This report covers 7 point defects in crystals that contain selenium. Their gap between filled and empty levels and maximum shift of a host atom were obtained from PBE calculations carried out with GPAW.

| crystal | crystal structure | defect | gap between filled and empty levels (eV) | max. shift of a host atom (Å) |
|---|---|---|---|---|
| BiSb3Te4Se2 | – | Sb-on-Te antisite (site 1 of 4), sheet, cell of 20 atoms | 0.00 | 0.2 |
| Cd3TeSeS | P3m1 | Cd vacancy (next to 1 S and 3 Te), cell of 23 atoms | 0.00 | 0.3 |
| Ge3SnTe3Se | P1 | Sn-on-Ge antisite (site 1 of 3), −1% biaxial strain in the (001) plane, cell of 32 atoms | 0.05 | 0.1 |
| Bi2TeSe2 | – | Se-on-Te antisite, sheet, cell of 35 atoms | 0.99 | 0.1 |
| GaInTeSe | – | Se-on-Te antisite, sheet, cell of 36 atoms | 1.39 | 0.1 |
| Zn2SeS | P-4m2 | Se-on-S antisite, cell of 32 atoms | 1.49 | 0.1 |
| Ga2SeS | – | S-on-Se antisite, sheet, cell of 48 atoms | 1.78 | 0.1 |

The maximum shift of a host atom and the gap between filled and empty levels broadly run against each other here. Where the maximum shift of a host atom is larger, the gap between filled and empty levels is mostly smaller.